Calculated values (GFN1-xTB, tblite) of the bulk modulus and Young's modulus are tabulated for 11 crystals that contain silicon. Values of mean atomic mass follow directly from the chemical formula.

| crystal | structure | bulk modulus (GPa) | mean atomic mass (u) | Young's modulus (GPa) |
|---|---|---|---|---|
| NbSi3Ge3C | R3m | 43.8 | 50.9 | 40.92 |
| Si8GeSn6C | Amm2 | 79.5 | 63.8 | 48.22 |
| Si5Sn2Pb | Cmm2 | 69.2 | 73.1 | 57.71 |
| Si4GeSn3 | Pm | 66.9 | 67.6 | 57.75 |
| SiGe6Sn3 | R3m | 65.7 | 82.0 | 64.81 |
| Si2Sn | Imma | 79.0 | 58.3 | 78.24 |
| Si2PbN4 | P2_1/m | 104.0 | 45.6 | 116.01 |
| Si2PbN4 | I-42d | 135.3 | 45.6 | 167.30 |
| Co3PtSi4 | Pm | 165.8 | 60.5 | 177.44 |
| NbSi4C5 | I-4m2 | 175.8 | 26.5 | 230.70 |
| GeSiC2 | P4/mmm | 205.2 | 31.2 | 369.64 |

The bulk modulus ranges from 43.8 GPa for NbSi3Ge3C to 205.2 GPa for GeSiC2. Where the bulk modulus is higher, the Young's modulus is mostly higher too. An exception is Si8GeSn6C: its bulk modulus is higher than that of SiGe6Sn3 (79.5 GPa against 65.7 GPa), yet its Young's modulus is lower (48.22 GPa against 64.81 GPa). Mean bulk modulus: 72.1 GPa for the 5 crystals that contain tin, 138.3 GPa for all others.